Below are calculated values of the electron affinity, ionisation energy and band gap for 6 films that contain cadmium. The method is PBE+D3(BJ), and the program is VASP 6.6.1. These calculations start from structures relaxed with PBEsol.

| crystal | crystal structure | film | electron affinity (eV) | ionisation energy (eV) | band gap (eV) |
|---|---|---|---|---|---|
| Cd5TeSeS3(11-20) | R3m | 8.5 Å | 4.155 | 5.623 | 1.47 |
| Cd3Te2Se(100) | I-4m2 | 9.0 Å | 3.971 | 5.306 | 1.33 |
| Zn3Cd2S5(11-20) | R3m | 5.9 Å | 3.748 | 6.067 | 2.32 |
| CdPbS2(10-10) | R-3m | 4.6 Å | 3.733 | 5.162 | 1.43 |
| Be2Cd3TeS4(100) | I-4m2 | 7.7 Å | 3.676 | 4.384 | 0.71 |
| Mg4CdO5(010) | Immm | 8.7 Å | 2.752 | 4.960 | 2.21 |

The ionisation energy ranges from 4.384 eV for Be2Cd3TeS4(100) to 6.067 eV for Zn3Cd2S5(11-20). As a tendency, the ionisation energy is higher in crystals whose electron affinity is larger. This does not hold for every pair. Cd5TeSeS3(11-20) and Zn3Cd2S5(11-20) go against this tendency. The electron affinity of Cd5TeSeS3(11-20) is larger, 4.155 eV against 3.748 eV. Yet its ionisation energy is lower, 5.623 eV against 6.067 eV.